Table of maximum shift of a host atom, gap between filled and empty levels and defect formation energy for point defects in crystals that contain sulfur

For 15 point defects in crystals that contain sulfur, maximum shift of a host atom, gap between filled and empty levels and defect formation energy were calculated with PBE+D3(BJ) in GPAW and are given in the table.

\begin{tabular}{lrrrrr}
\hline
crystal & crystal structure & defect & max. shift of a host atom (Å) & gap between filled and empty levels (eV) & defect formation energy (eV) \\
\hline
WSeS & P-6m2 & W vacancy (next to 6 Se), cell of 23 atoms & 0.086 & 0.000 & 4.78 \\
WMoSe2S2 & P3m1 & S vacancy (site 1 of 4), cell of 35 atoms & 0.082 & 0.000 & 3.47 \\
WTeS & P-6m2 & Te-on-W antisite (next to 6 S), cell of 24 atoms & 0.140 & 0.000 & 4.53 \\
WMoS4 & R3m & S-on-W antisite, cell of 24 atoms & 0.147 & 0.000 & 6.29 \\
WMoSeS3 & P3m1 & S-on-Mo antisite, cell of 24 atoms & 0.137 & 0.000 & 5.66 \\
ZrHfS4 & P-3m1 & S vacancy (site 4 of 4), cell of 35 atoms & 0.338 & 0.000 & 4.09 \\
HfS2 & P6\_3mc & H interstitial, cell of 25 atoms & 0.101 & 0.000 & 0.74 \\
SeS2 & C2 & Li interstitial, cell of 25 atoms & 0.613 & 0.141 & -0.76 \\
PtSnS4 & P2/m & S interstitial, cell of 25 atoms & 1.377 & 0.203 & 1.90 \\
Ga3InSe2S2 & P3m1 & S-on-In antisite, cell of 32 atoms & 0.986 & 0.282 & 2.27 \\
ZrSn2Se2S4 & P3m1 & S-on-Se antisite (next to 3 Sn), cell of 36 atoms & 0.028 & 0.512 & -0.35 \\
Mo2SeS3 & Pmn2\_1 & S-on-Se antisite, cell of 24 atoms & 0.024 & 0.768 & -0.52 \\
Ga4Se3S & P3m1 & Se-on-S antisite (site 1 of 2), cell of 48 atoms & 0.058 & 0.922 & 0.26 \\
GeS2 & P4\_2/nmc & O interstitial, cell of 25 atoms & 0.607 & 0.965 & -0.30 \\
Al2SeS & P-6m2 & Se-on-S antisite, cell of 32 atoms & 0.045 & 1.131 & 0.53 \\
\hline
\end{tabular}

In most pairs of crystals, the one with the larger gap between filled and empty levels had the lower defect formation energy. The comparison of the Se-on-S antisite in Al2SeS with the Li interstitial in SeS2 ran the other way. With 1.131 eV against 0.141 eV, the Se-on-S antisite in Al2SeS had the larger gap between filled and empty levels, yet its defect formation energy of 0.53 eV was higher than the -0.76 eV of the Li interstitial in SeS2. The defects are neutral, and their energies are for atoms exchanged with the pure elements.